### Table of outward shift of the neighbours and gap between filled and empty levels for point defects in crystals that contain silicon

This table covers 12 point defects in crystals that contain silicon. It gives their outward shift of the neighbours and gap between filled and empty levels, calculated with PBE. The program was VASP 6.6.1.

```
crystal	crystal structure	defect	mean outward shift of neighbours (Å)	gap between filled and empty levels (eV)
Si4GeSnN8	Pm	Si vacancy (site 3 of 4), cell of 27 atoms	-0.39	0.5
SiGe	P3m1	Ge vacancy (site 1 of 6), cell of 35 atoms	-0.32	0.0
Si	I-43m	Si vacancy (site 4 of 4), cell of 45 atoms	-0.18	0.4
Si2Ge3Sn	Imm2	Si-on-Sn antisite, cell of 30 atoms	-0.18	0.1
CrSiTe3	–	Cr-on-Si antisite, sheet, cell of 30 atoms	-0.07	0.3
SiGeSn2O8	I-4	Si-on-Sn antisite (8-fold site), cell of 24 atoms	-0.06	1.3
Si2GeSn	P3m1	Si-on-Ge antisite, cell of 36 atoms	-0.04	0.0
Si5Ge	Cmc2_1	Si-on-Ge antisite, cell of 36 atoms	-0.04	0.5
Co4Si3Ge	R3	Si-on-Ge antisite, cell of 32 atoms	-0.03	0.0
Si3GeO8	Immm	Ge-on-Si antisite (site 2 of 2), cell of 36 atoms	0.07	3.4
Si7Sn	P-4m2	Sn-on-Si antisite (site 1 of 4), cell of 32 atoms	0.17	0.2
SiC	P6_3mc	Si-on-C antisite (site 1 of 2), +3.6% biaxial strain in the (0001) plane, cell of 32 atoms	0.22	0.8
```

There is no clear link between the outward shift of the neighbours and the gap between filled and empty levels in these data.